Crystals that contain fluorine: volume per atom and density

The volume per atom and density given here for 13 crystals that contain fluorine come from PBE calculations in VASP 6.6.1. Mean atomic masses follow from the formulas, not from the calculations.

```
crystal           mean atomic mass (u)  volume per atom (Å³)  density (g/cm³)
Hf3F (Pmmm)                     138.62                 18.86            12.21
WF2 (CdI2 type)                  73.95                 13.59             9.04
MoF (P4/mmm)                     57.47                 12.96             7.36
Lu3F2 (P6/mmm)                  112.58                 27.27             6.86
LuTi3F (Pm-3m)                   67.51                 17.08             6.56
EuZrF4 (P4/mmm)                  53.20                 14.67             6.02
WF3 (R-3m)                       60.21                 17.81             5.61
YPdF5 (I-4m2)                    41.47                 12.43             5.54
Sr2HfF3 (P6/mmm)                 68.45                 21.40             5.31
La3Si2F (P4/mmm)                 81.98                 29.08             4.68
NaF2 (P6/mmm)                    20.33                 13.00             2.60
NaF (Cm)                         20.99                 14.08             2.48
LiF2 (P3m1)                      14.98                 12.13             2.05
```

The largest volume per atom belongs to La3Si2F (29.08 Å³), the smallest volume per atom to LiF2 (12.13 Å³). A higher mean atomic mass tends to go with a larger volume per atom. WF2 and WF3 run against the tendency. WF2 has the higher mean atomic mass, 73.95 u against 60.21 u, yet the smaller volume per atom, 13.59 Å³ against 17.81 Å³.

PBE usually gives volumes slightly larger than measured, and so densities slightly too low.